Here we compare elastic constant C13, effective electron mass and elastic constant C44 for 9 crystals that contain carbon. The values come from calculations with r2SCAN, run in the unnamed plane-wave code. A caution: some of these crystals exist only on paper. Calculations of this kind do not show which ones can be made.

| crystal | C13 (GPa) | electron mass (mₑ) | C44 (GPa) |
|---|---|---|---|
| HfSiC2 (P6_3mc) | 122.0 | 0.34 | 37.93 |
| ZrSiC2 (P3m1) | 101.3 | 0.75 | 4.72 |
| MgZn3C4N8 (R-3m) | 77.2 | 0.63 | 8.92 |
| MgSn3C4N8 (R-3m) | 59.5 | 0.56 | 19.10 |
| AlCuC2O6 (R-3) | 59.1 | 1.18 | 5.45 |
| Ca3MgC4N8 (R-3m) | 56.9 | 0.59 | 6.34 |
| ThIn4C4 (I4/m) | 52.6 | 0.29 | 32.03 |
| Si7GeC8 (P3m1) | 51.6 | 0.36 | 167.19 |
| Si2SnC (P31m) | 47.3 | 0.36 | 66.11 |

At the top of the range is AlCuC2O6, with the largest effective electron mass: 1.18 mₑ. At the bottom is ThIn4C4, with 0.29 mₑ. In most cases, the elastic constant C44 is lower when the effective electron mass is larger. This is a tendency, not a law. Not every crystal fits. Si7GeC8 has a larger effective electron mass than ThIn4C4 (0.36 mₑ against 0.29 mₑ), but a higher elastic constant C44 (167.19 GPa against 32.03 GPa).